Calculations with MACE-MPA-0 in MACE 0.3.16 supplied the bulk modulus, transverse speed of sound and longitudinal speed of sound shown below for 13 crystals of three elements.

| crystal | bulk modulus (GPa) | transverse speed of sound (km/s) | longitudinal speed of sound (km/s) |
|---|---|---|---|
| La6LuSc (Pmm2) | 32.3 | 1.4 | 2.80 |
| LiAu2N (P4/mmm) | 62.7 | 1.5 | 3.09 |
| Y6FeCu3 (P-6) | 53.1 | 1.9 | 3.79 |
| MoSn3S8 (R-3m) | 33.9 | 2.3 | 3.87 |
| AlNiCu (Imma) | 138.9 | 2.8 | 5.66 |
| Si6SnC (P-42m) | 73.9 | 2.8 | 5.73 |
| NiCu2Pt (R-3m) | 169.3 | 2.3 | 4.57 |
| ZrRu2W (P4/mmm) | 194.1 | 2.4 | 4.87 |
| Ti2MoN3 (Immm) | 291.3 | 4.1 | 8.13 |
| HfTiN2 (P4/nmm) | 262.8 | 3.7 | 6.75 |
| Ni6Sn2B (P-62m) | 145.2 | 2.1 | 4.72 |
| AlCo3C (Pm-3m) | 217.0 | 3.8 | 7.09 |
| PdPtSi (half-Heusler) | 165.2 | 2.0 | 4.44 |

On the whole, the longitudinal speed of sound is higher where the transverse speed of sound is higher. One exception is MoSn3S8: its transverse speed of sound of 2.3 km/s is higher than the 2.1 km/s of Ni6Sn2B, but its longitudinal speed of sound, 3.87 km/s, is lower than that of Ni6Sn2B, 4.72 km/s. The longitudinal speed of sound is highest for Ti2MoN3 and lowest for La6LuSc, the two values being 8.13 km/s and 2.80 km/s.